Here you find calculated maximum shift of a host atom and outward shift of the neighbours for 14 point defects in crystals that contain tin. The method is GFN1-xTB, and the program is tblite 0.8.0.

```
crystal,crystal structure,defect,max. shift of a host atom (Å),mean outward shift of neighbours (Å)
GeSn,P3m1,"Sn vacancy (next to 4 Sn), cell of 31 atoms",0.89,-0.84
Si2Ge3Sn,Imm2,"Sn-on-Ge antisite (next to 2 Si and 2 Sn), cell of 30 atoms",0.21,0.16
Si4Ge3Sn,Cm,"Sn-on-Si antisite (next to 2 Ge and 2 Si), cell of 32 atoms",0.36,0.16
Si4Ge2SnC3,P3m1,"C vacancy (site 2 of 3), cell of 29 atoms",1.14,-0.21
Si3Ge2Sn,Imm2,"Ge vacancy (next to 2 Ge and 2 Si), cell of 29 atoms",2.29,-0.64
Si5Ge5SnC,Pm,"C-on-Ge antisite (site 1 of 5), cell of 24 atoms",0.58,-0.26
Si3Sn,P-4m2,"Si vacancy (next to 2 Si and 2 Sn), cell of 31 atoms",1.84,-0.48
Si5Ge7Sn2,Imm2,"Ge-on-Sn antisite, cell of 28 atoms",0.17,-0.15
Ge4Sn,C2/m,"Sn-on-Ge antisite (site 2 of 4), cell of 30 atoms",0.16,0.15
SiGe2Sn,R3m,"Ge-on-Si antisite (site 2 of 2), cell of 32 atoms",0.04,0.03
Si4SnC5,R3m,"C vacancy (site 4 of 5), cell of 29 atoms",0.44,-0.17
Si2GeSn,Pmm2,"Ge vacancy, cell of 31 atoms",0.59,-0.10
Si5Sn,P3m1,"Si vacancy (site 4 of 5), cell of 23 atoms",1.22,-0.48
Si5SnC6,P3m1,"C-on-Si antisite (site 4 of 5), cell of 36 atoms",0.30,-0.27
```

The Ge-on-Si antisite in SiGe2Sn has the smallest maximum shift of a host atom of all entries. The Ge vacancy in Si3Ge2Sn has the largest maximum shift of a host atom. As a rule, a larger outward shift of the neighbours comes with a smaller maximum shift of a host atom. There may be exceptions. Take the Ge vacancy in Si2GeSn and the C-on-Si antisite in Si5SnC6. The outward shift of the neighbours of the Ge vacancy in Si2GeSn is larger (−0.10 Å vs. −0.27 Å), but its maximum shift of a host atom is larger (0.59 Å vs. 0.30 Å). This goes against the trend. The Sn-on-Si antisite in Si4Ge3Sn and the Ge-on-Sn antisite in Si5Ge7Sn2 are also an exception. The Sn-on-Si antisite in Si4Ge3Sn has the larger outward shift of the neighbours (0.16 Å against −0.15 Å). But its maximum shift of a host atom is larger: 0.36 Å against 0.17 Å.